Crystals of two elements: net spin moment per atom and longitudinal speed of sound

For 7 crystals of two elements, the table gives the net spin moment per atom and longitudinal speed of sound, as calculated with PBEsol in VASP 6.6.1.

| crystal | structure | net moment per atom (μB) | longitudinal speed of sound (km/s) |
|---|---|---|---|
| MnAl2 | P4/mmm | 0.405 | 7.420 |
| MnTe | I-4m2 | 0.000 | 3.197 |
| GdPt3 | Cu3Au type | 1.760 | 4.078 |
| MnSe | zinc blende | 2.441 | 3.513 |
| FePd3 | Cu3Au type | 1.076 | 5.232 |
| Fe3Ge | Cu3Au type | 1.566 | 5.974 |
| TiF2 | fluorite | 0.667 | 6.917 |

Net spin moment per atom: maximum 2.441 μB (MnSe), minimum 0.000 μB (MnTe). There is no clear relation between the net spin moment per atom and the longitudinal speed of sound of these crystals.